# Results for crystals of space group P2_1/c that contain silicon: density and volume per atom

The table lists the density and volume per atom of 8 crystals of space group P2_1/c that contain silicon. All values were calculated with PBE in GPAW.

\begin{tabular}{lrr}
\hline
crystal & density (g/cm³) & volume per atom (Å³) \\
\hline
SiGeO4 & 5.107 & 8.926 \\
SnSiO4 & 5.754 & 10.139 \\
HfSiO4 & 7.258 & 10.317 \\
ZnSiN2 & 4.512 & 11.176 \\
RhSi & 8.003 & 13.590 \\
Pd2SiGe & 8.218 & 15.840 \\
SrCa2MgSi2 & 2.502 & 27.464 \\
SiPb2Se4 & 5.778 & 31.136 \\
\hline
\end{tabular}

The density does not follow the volume per atom in any clear way in this table. Mean atomic mass over volume per atom gives the density. The mass is taken in u and the volume in Å³. A factor of 1.6605 then yields g/cm³. At the top of the range in density stands Pd2SiGe, with 8.218 g/cm³. At the bottom stands SrCa2MgSi2, with 2.502 g/cm³.